## Calculated values of band gaps for crystals that contain indium

I computed the band gaps of 7 crystals that contain indium at the optB88-vdW level with SIESTA, and the table below summarizes the values. Prior to these calculations, the crystal structures were relaxed with PBE+D3(BJ). The mean atomic mass follows from the formula alone and is not a result of the calculations.

```
crystal,mean atomic mass (u),band gap (eV)
GaInSeS (R3m),73.89,0.54
Ga3InSe4 (P3m1),79.98,0.48
In2SeS (R3m),85.17,0.50
GaInSe2 (P6_3mc),85.62,0.37
InAgBr4 (P3m1),90.38,0.00
VInTe2Se2 (P-6m2),96.48,0.00
In2Sb2Te5Se (R3m),119.01,0.00
```

- Looking at the band gaps and mean atomic masses together, a larger band gap is mostly accompanied by a lower mean atomic mass.
- For In2SeS and Ga3InSe4, the trend is reversed: In2SeS has the larger band gap of the two (0.50 eV and 0.48 eV), but the mean atomic mass of In2SeS (85.17 u) is higher than that of Ga3InSe4 (79.98 u).
- The 3 crystals that contain gallium have a mean band gap of 0.46 eV, compared with 0.12 eV for the others.